Calculated net spin moment per atom and degree of spin polarisation near the Fermi level of crystals that contain oxygen

In this example, 6 crystals that contain oxygen are compared. Their net spin moment per atom and degree of spin polarisation near the Fermi level were calculated with HSE06, using the unnamed code. Before these calculations, the crystal structures had been relaxed with r2SCAN. The column of mean atomic mass was not produced by the calculations. It is simply worked out from the formula.

| crystal | structure | mean atomic mass (u) | net moment per atom (μB) | degree of spin polarisation (%) |
|---|---|---|---|---|
| Ba2FePbO6 | Fm-3m | 63 | 0.4 | 100.0 |
| MnPbO2 | Cmcm | 74 | 0.8 | 29.3 |
| CrAg2O2 | P-3m1 | 60 | 0.6 | 75.2 |
| Ba2FeBiO6 | Fm-3m | 64 | 0.3 | 59.2 |
| K2HfRuO6 | Fm-3m | 45 | 0.2 | 100.0 |
| SrLaFe2O5 | P4/mmm | 46 | 1.0 | 100.0 |

A higher degree of spin polarisation near the Fermi level mostly goes with a lower mean atomic mass in this table, but not in every case. An exception to this tendency is formed by Ba2FePbO6 and CrAg2O2. The degree of spin polarisation near the Fermi level of Ba2FePbO6 is higher (100.0 % against 75.2 %), yet its mean atomic mass (63 u) is higher than that of CrAg2O2 (60 u).